# Crystals of four elements: calculated mean nearest-neighbour distance and density

Using UPET with PET-MAD-S 1.6+D3(BJ), the mean nearest-neighbour distance and density were calculated for 10 crystals of four elements, and the table below presents them side by side. Unlike the other columns, the mean atomic mass is not computed from the calculations. It is fixed by the formula alone.

```
crystal      structure  mean atomic mass (u)  mean nearest-neighbour distance (Å)  density (g/cm³)
Ga3In3Sb2N4         Cm                  71.1                                2.126            6.698
LaYAl2O6           R32                  37.8                                1.981            6.025
K2TaNbO6         Fm-3m                  44.8                                2.158            5.870
In2CuAgSe4        Aem2                  89.6                                2.460            5.753
Zn2GeSnAs4         I-4                  77.7                                2.457            5.488
GaIn3Te2Se2         Cm                 103.4                                2.643            5.440
GaAgH4O4          P2/m                  24.6                                1.208            4.522
K4Ag2BiAs         Amm2                  82.0                                3.011            4.309
K2TaNbS6         Fm-3m                  54.4                                2.612            4.006
Al4Te2SeS           P3                  59.3                                2.498            3.612
```

The table suggests that the mean atomic mass follows the mean nearest-neighbour distance in the same direction, so that a larger mean nearest-neighbour distance generally goes along with a higher mean atomic mass. K2TaNbS6 and Zn2GeSnAs4 run against this tendency. K2TaNbS6 has the larger mean nearest-neighbour distance (2.612 Å against 2.457 Å), while its mean atomic mass of 54.4 u is lower than the 77.7 u of Zn2GeSnAs4.